Calculated work function and density of states near the Fermi level of films with (001) faces

Below are 19 films with (001) faces with their work function and density of states near the Fermi level. All values come from LDA calculations run in CP2K. All calculations start from structures relaxed with PBE.

| crystal | crystal structure | film | work function (eV) | DOS within 0.2 eV of the Fermi level (states/eV per atom) |
|---|---|---|---|---|
| V2Cl(001) | C222 | 17.2 Å | 4.882 | 1.47 |
| AlCo(001) | P2_13 | 9.2 Å | 4.613 | 1.23 |
| ScZn2(001) | I4_1/amd | 5.9 Å | 3.422 | 0.83 |
| CoB(001) | Pnma | 7.8 Å | 5.260 | 0.81 |
| TiSi2(001) | Fddd | 4.3 Å | 4.167 | 0.77 |
| TiSiGe(001) | C2/c | 4.4 Å | 4.042 | 0.75 |
| Al12Mo(001) | Im-3 | 3.8 Å | 4.300 | 0.71 |
| FeB(001) | Pnma | 6.0 Å | 4.829 | 0.64 |
| MnSi(001) | P2_13 | 4.5 Å | 4.419 | 0.64 |
| Ni2CuSn(001) | Cmcm | 6.5 Å | 4.881 | 0.62 |
| InP(001) | – | 14 Å, In at the surface | 4.949 | 0.58 |
| Mg2Zn(001) | C2/c | 7.5 Å | 4.023 | 0.42 |
| Cu2Sb(001) | P4/nmm | 6.1 Å | 5.022 | 0.38 |
| YB12(001) | Fm-3m | 3.7 Å | 6.113 | 0.38 |
| MoP4(001) | C2/c | 5.5 Å | 5.383 | 0.38 |
| MoO2(001) | P4_2/mnm | 4.8 Å | 3.686 | 0.31 |
| MnO(001) | rock salt | 8.9 Å | 2.879 | 0.28 |
| AlCu(001) | C2/m | 13.0 Å | 4.708 | 0.26 |
| TiC(001) | rock salt | 10.8 Å | 4.989 | 0.16 |

YB12(001) has the largest work function, at 6.113 eV. MnO(001) has the smallest, at 2.879 eV. The work function varies without a clear pattern when the crystals are ordered by density of states near the Fermi level.